# Density of states near the Fermi level and Fermi velocity of crystals of two elements from calculation

Here we gather the calculated density of states near the Fermi level and Fermi velocity of 14 crystals of two elements. Every value was obtained with LDA using VASP 6.6.1. The structures used here were not relaxed with the same method but had been relaxed beforehand with r2SCAN.

| crystal | DOS within 0.2 eV of the Fermi level (states/eV per atom) | mean Fermi velocity (×10⁵ m/s) |
|---|---|---|
| CoS (NiAs type) | 0.8 | 3.17 |
| IrSi2 (fluorite) | 0.3 | 8.02 |
| IrRu (R-3m) | 0.9 | 6.92 |
| Ta2F (Fmmm) | 0.6 | 5.06 |
| Ta2Br (C2/m) | 0.8 | 3.70 |
| NbB2 (P6/mmm) | 0.3 | 8.16 |
| ThSb (rock salt) | 0.8 | 5.90 |
| ThPb (R-3m) | 0.9 | 4.77 |
| CuAg (P4/nmm) | 0.3 | 10.77 |
| NaHg (R-3m) | 0.4 | 9.40 |
| Ta2Cl (C2/m) | 0.7 | 4.09 |
| IrW (Pmma) | 0.6 | 5.85 |
| CrAl (P4/nmm) | 0.6 | 3.34 |
| TiPd (Pmma) | 1.2 | 2.85 |

CuAg stands out with a Fermi velocity of 10.77 ×10⁵ m/s, the highest in the table, while the Fermi velocity of TiPd, at 2.85 ×10⁵ m/s, is the lowest. A general trend links the two properties, in that a higher Fermi velocity usually comes with a lower density of states near the Fermi level. A counterexample is provided by IrRu, whose Fermi velocity of 6.92 ×10⁵ m/s is higher than the 3.34 ×10⁵ m/s of CrAl, while its density of states near the Fermi level (0.9 states/eV per atom) is nevertheless higher than the 0.6 states/eV per atom of CrAl.